Results for crystals that contain zinc: band gap, volume per atom and density

This table contains 10 crystals that contain zinc. Their band gap, volume per atom and density were not taken from experiment but calculated with revPBE in GPAW 26.7.0. The mean atomic mass is not a calculated result but follows directly from the chemical formula.

| crystal | structure | band gap (eV) | volume per atom (Å³) | density (g/cm³) | mean atomic mass (u) |
|---|---|---|---|---|---|
| ZnIn2S4 | spinel | 1.105 | 22.6 | 4.45 | 60.5 |
| ZrZnAgC2 | I-4m2 | 0.000 | 19.5 | 4.92 | 57.7 |
| ZnCu2 | I4/mmm | 0.000 | 13.1 | 8.15 | 64.2 |
| MgZnO2 | R-3m | 2.354 | 10.1 | 5.00 | 30.4 |
| ZnO | rock salt | 0.711 | 10.4 | 6.53 | 40.7 |
| MgZnO2 | P3m1 | 1.749 | 12.6 | 4.02 | 30.4 |
| ZnGeP2 | I-42d | 1.110 | 21.0 | 3.96 | 50.0 |
| Y2ZnHg | Heusler | 0.000 | 25.1 | 7.34 | 110.9 |
| ZnAl2S4 | spinel | 2.507 | 18.7 | 3.13 | 35.4 |
| Zn2SiGeP4 | I-4 | 1.226 | 20.3 | 3.63 | 44.4 |

Of all entries, Y2ZnHg has the largest volume per atom, at 25.1 Å³, and MgZnO2 (R-3m) the smallest, at 10.1 Å³. The mean atomic mass and the volume per atom largely increase together: the larger the volume per atom, the higher the mean atomic mass in most cases. An exception to this tendency is ZnGeP2: its volume per atom is larger than that of ZnCu2 (21.0 Å³ against 13.1 Å³), yet its mean atomic mass is lower (50.0 u against 64.2 u). A mean volume per atom of 11.0 Å³ is obtained for the 3 crystals that contain oxygen, compared with 20.0 Å³ for the others.